For 20 crystals of two elements, the net spin moments per atom were calculated with LDA, using Quantum ESPRESSO. The results are given in the following table. The column for the mean atomic mass was determined by the formula of each compound, not by the calculations.

```
crystal             net moment per atom (μB)  mean atomic mass (u)
Cr2F5 (C2/c)                           1.000                 28.43
CrN (I4/mmm)                           0.000                 33.00
FeB (Pnma)                             0.530                 33.33
FeO (I-4m2)                            0.000                 35.92
CrP (rock salt)                        0.000                 41.48
FeSi (P6/mmm)                          0.516                 41.97
Cu4O3 (I4_1/amd)                       0.033                 43.17
MnNi3 (Cu3Au type)                     1.036                 57.75
Mn2As (P4/nmm)                         0.000                 61.60
Fe2As (P4/nmm)                         0.000                 62.20
FeGe (P6/mmm)                          0.570                 64.24
MnSe (Cmc2_1)                          0.000                 66.95
Co2Pd (CdI2 type)                      1.241                 74.76
MnRh (CsCl type)                       1.984                 78.92
CoAg (WC type)                         0.844                 83.40
CrSb (NiAs type)                       1.187                 86.88
MnPt (CsCl type)                       0.000                125.01
MnHg (CsCl type)                       0.000                127.76
Fe3Au5 (P2/m)                          1.064                144.05
AuIr (CsCl type)                       0.001                194.59
```

Within this set of crystals, the net spin moment per atom and the mean atomic mass showed no clear connection.